## Crystals that contain calcium and their band gap and volume per atom

The table below lists the band gap and volume per atom of 6 crystals that contain calcium, as calculated with WC in SIESTA. The mean atomic mass is not a result of the calculations but follows directly from the chemical formula.

```
crystal            structure  band gap (eV)  mean atomic mass (u)  volume per atom (Å³)
CaSnO3      cubic perovskite            1.1                  41.4                 13.27
Ca3Ag3AsP2             P-62m            0.0                  64.5                 19.95
CaHI                P6_3/mmc            2.7                  56.0                 21.48
Ca3SnO                 Pm-3m            0.0                  51.0                 21.87
Sr2CaS3                P-3m1            2.3                  51.9                 25.30
Ca3SiSe                 P3m1            0.8                  45.5                 27.78
```

No clear relation between the band gap and the volume per atom appears in this table.

Measured band gaps are usually larger than those obtained with WC.